**Crystals that contain sulfur: maximum atomic spin moments**

For 10 crystals that contain sulfur, I computed the maximum atomic spin moments with CP2K 2026.2 at the PBE level, and the results are collected in the following table. The geometry of each crystal comes from a prior relaxation with rev-vdW-DF2. I obtained the mean atomic mass from the formula, not from the calculations.

\begin{tabular}{lrr}
\hline
crystal & mean atomic mass (u) & max. spin moment of an atom (μB) \\
\hline
Mn2P2Te3S3 (Cm) & 65.1 & 4.41 \\
Cr2SBr2O (Pmm2) & 52.0 & 3.31 \\
CrSBr (Pmmn) & 54.7 & 3.24 \\
CrGaS2Br2 (Pmm2) & 57.6 & 3.22 \\
NbCrSe2S2 (P2/m) & 61.2 & 2.86 \\
VWSe2S2 (P3m1) & 76.1 & 1.09 \\
ReSnSeS3 (P3m1) & 80.0 & 0.91 \\
PdReSe2S2 (P3m1) & 85.8 & 0.00 \\
NbMoTe2SeS (P3m1) & 92.5 & 0.00 \\
NbFeSe2S2 (P2/m) & 61.8 & 0.00 \\
\hline
\end{tabular}

A higher mean atomic mass usually goes with a smaller maximum atomic spin moment in this table. The tendency does not hold for Mn2P2Te3S3 and CrGaS2Br2. The mean atomic mass is 65.1 u for Mn2P2Te3S3 and 57.6 u for CrGaS2Br2, so it is higher for Mn2P2Te3S3, whereas the maximum atomic spin moment of Mn2P2Te3S3 (4.41 μB) is larger than that of CrGaS2Br2 (3.22 μB). The mean maximum atomic spin moment is 0.81 μB for the 6 crystals that contain selenium and 3.54 μB for the others.